### A table of lattice parameter c, maximum zone-centre phonon frequency without LO shift and elastic constant C44 for crystals of the CdI2 type

For 6 crystals of the CdI2 type, the following table gives the lattice parameter c, maximum zone-centre phonon frequency without LO shift and elastic constant C44 as calculated with PET-MAD-S 1.6+D3(BJ) in UPET 0.3.1.

```
crystal,c (Å),"max. phonon at Γ, no LO shift (cm⁻¹)",C44 (GPa)
PdO2,4.12,557.6,26
HfSe2,6.21,230.1,15
SnS2,5.91,353.7,10
SnSe2,6.17,252.8,10
ZrSe2,6.11,251.3,10
HfS2,5.86,323.6,8
```

In this table, the elastic constant C44 and the maximum zone-centre phonon frequency without LO shift show no clear relation to each other. No crystal here goes above the elastic constant C44 of PdO2, which is 26 GPa, or below that of HfS2, which is 8 GPa.